### Crystals that contain platinum: longitudinal speed of sound, mean nearest-neighbour distance, Young's modulus and density

Calculations with PBEsol in Quantum ESPRESSO 7.5 gave the longitudinal speed of sound, mean nearest-neighbour distance, Young's modulus and density shown here. The table contains 9 crystals that contain platinum.

```
crystal             longitudinal speed of sound (km/s)  mean nearest-neighbour distance (Å)  Young's modulus (GPa)  density (g/cm³)
AuPt3 (Cu3Au type)                                 4.1                               2.7952                    180            21.03
Be5Pt (F-43m)                                      7.3                               2.2164                    384             7.61
TiPt3 (Cu3Au type)                                 5.0                               2.7544                    328            17.79
PtSn2 (fluorite)                                   3.7                               2.7905                     75            10.73
CsRbPtI6 (F-43m)                                   1.9                               2.9593                     16             5.56
PtRh3 (Cu3Au type)                                 5.8                               2.6974                    398            15.07
Ti2Pt2SiGe (P-4m2)                                 5.3                               2.5363                    184             9.61
Cs2PdPt2S4 (C2/m)                                  2.5                               2.6229                     27             6.30
Y3ScPt4Sb4 (P-43m)                                 4.4                               2.7757                    142             9.67
```

The longitudinal speed of sound ranges from 1.9 km/s for CsRbPtI6 to 7.3 km/s for Be5Pt. The longitudinal speed of sound mostly rises with the Young's modulus. Crystals with a higher Young's modulus usually show a higher longitudinal speed of sound. Against the trend, the longitudinal speed of sound of AuPt3 is lower than that of Y3ScPt4Sb4, at 4.1 km/s against 4.4 km/s. This holds although the Young's modulus of AuPt3 is higher, at 180 GPa against 142 GPa.